We calculate the maximum gap near the Fermi level, change in volume per atom and distance to the site's neighbours of 8 point defects in crystals that contain aluminium with PBE+D3(BJ), using the unnamed plane-wave code, and collect the results in the table below.

```
crystal    crystal structure                      defect  max. gap near the Fermi level (eV)  change in volume (%)  mean distance to neighbours (Å)
Al8Se7S                   Cm  Pb-doped, cell of 32 atoms                               0.463                  1.23                            2.781
AlS                   P6_3mc   I-doped, cell of 48 atoms                               1.090                  1.22                            2.762
Al2SeS                 P-6m2   I-doped, cell of 72 atoms                               1.067                  0.73                            2.767
Al4Se3S                 P3m1                    11.1% As                               0.929                 -0.01                            2.427
Al8Se5S3                  Pm  Cd-doped, cell of 32 atoms                               0.884                 -0.15                            2.612
Al4TeSeS2               P3m1  Sn-doped, cell of 32 atoms                               0.360                 -0.34                            2.759
AlInSe2                   Cm                    11.1% Zn                               1.014                 -0.90                            2.608
AlB2PN2                   Cm                     12.5% O                               0.598                 -3.79                            1.423
```

The change in volume per atom ranges from -3.79 % for AlB2PN2 with 12.5% O up to 1.23 % for Pb-doped Al8Se7S. You can see a tendency for the change in volume per atom to be larger where the distance to the site's neighbours is larger. Compare Sn-doped Al4TeSeS2 and Al4Se3S with 11.1% As: the distance to the site's neighbours is 2.759 Å for Sn-doped Al4TeSeS2 and 2.427 Å for Al4Se3S with 11.1% As, while the change in volume per atom is -0.34 % and -0.01 %. So Sn-doped Al4TeSeS2 has the larger distance to the site's neighbours but a smaller change in volume per atom.